Calculated density and volume per atom of crystals with the cubic perovskite structure that contain chlorine

For 6 crystals with the cubic perovskite structure that contain chlorine, the density and volume per atom given below were calculated with PET-OMAD-S using UPET 0.3.1. Unlike the other quantities, the mean atomic mass is taken from the formula rather than calculated.

| crystal | density (g/cm³) | mean atomic mass (u) | volume per atom (Å³) |
|---|---|---|---|
| RbCdCl3 | 3.6 | 60.85 | 27.7 |
| KHgCl3 | 4.0 | 69.21 | 28.4 |
| CsCdCl3 | 4.1 | 70.33 | 28.2 |
| KPbCl3 | 3.3 | 70.53 | 35.1 |
| CsSnCl3 | 3.6 | 71.59 | 33.4 |
| CsPbCl3 | 4.2 | 89.29 | 35.4 |

The mean atomic mass broadly follows the volume per atom: crystals whose volume per atom is larger mostly have a higher mean atomic mass. The tendency does not hold for KHgCl3 and CsCdCl3: the volume per atom of KHgCl3 is larger (28.4 Å³ against 28.2 Å³), while its mean atomic mass is lower (69.21 u against 70.33 u). Among these crystals the volume per atom is largest for CsPbCl3 (35.4 Å³) and smallest for RbCdCl3 (27.7 Å³).